### Calculated distance to the site's neighbours and gap between filled and empty levels of hydrogen-doped crystals

For 7 hydrogen-doped crystals, the distance to the site's neighbours and gap between filled and empty levels were calculated with r2SCAN+D3(BJ)-ATM using the unnamed plane-wave code, and the results are collected in the table below.

| crystal | crystal structure | defect | mean distance to neighbours (Å) | gap between filled and empty levels (eV) |
|---|---|---|---|---|
| Si2N2O | Cmc2_1 | H-doped, cell of 60 atoms | 1.7110 | 1.440 |
| TiO2 | P4_2/mnm | H-doped, cell of 24 atoms | 2.1067 | 0.000 |
| La2O3 | P-3m1 | H-doped, cell of 45 atoms | 2.4391 | 0.000 |
| CaO | rock salt | H-doped, cell of 54 atoms | 2.4860 | 0.000 |
| Y2O3 | Ia-3 | H-doped, cell of 40 atoms | 2.3540 | 0.952 |
| InGaZnO4 | R3m | H-doped, cell of 28 atoms | 2.1965 | 0.000 |
| MgAl2O4 | Cmcm | H-doped, cell of 70 atoms | 1.9997 | 1.732 |

The distance to the site's neighbours ranges from 1.7110 Å for H-doped Si2N2O to 2.4860 Å for H-doped CaO. On the whole, the gap between filled and empty levels is smaller where the distance to the site's neighbours is larger. H-doped Y2O3 departs from this tendency: its distance to the site's neighbours is larger than that of H-doped TiO2 (2.3540 Å against 2.1067 Å), yet its gap between filled and empty levels is larger (0.952 eV against 0.000 eV).